The table below lists the effective electron mass, band gap and volume per atom of 10 crystals that contain caesium, calculated with r2SCAN in the unnamed code.

```
crystal                    electron mass (mₑ)  band gap (eV)  volume per atom (Å³)
CsNaPdI2Br4 (I-4m2)                     0.177           0.64                 34.83
Cs2InAgBr6 (Fm-3m)                      0.207           0.76                 33.88
Cs2SnI5Br (I4mm)                        0.276           0.56                 44.82
Cs2InAgCl6 (Fm-3m)                      0.298           1.60                 29.08
Cs3KI2Cl2 (I4/mmm)                      0.409           4.65                 49.51
CsPbF3 (cubic perovskite)               0.435           3.18                 22.57
Cs2InAgF6 (Fm-3m)                       0.448           2.76                 18.57
CsCuMoS4 (F-43m)                        1.095           1.68                 37.64
Cs2LiYCl6 (Fm-3m)                       1.406           5.46                 28.88
CsKNb2O6 (R3m)                          1.484           3.23                 14.13
```

Of the crystals in the table, CsKNb2O6 has the largest effective electron mass, 1.484 mₑ, and CsNaPdI2Br4 the smallest, 0.177 mₑ. On the whole, crystals with a larger band gap also tend to have a larger effective electron mass, although the trend is not without exceptions. The tendency does not hold for Cs3KI2Cl2 and CsCuMoS4. With a larger band gap (4.65 eV against 1.68 eV), Cs3KI2Cl2 still has a smaller effective electron mass (0.409 mₑ against 1.095 mₑ). Although the band gap of CsPbF3, 3.18 eV, is close to that of CsKNb2O6, 3.23 eV, the effective electron mass of the two is clearly different: 0.435 mₑ against 1.484 mₑ.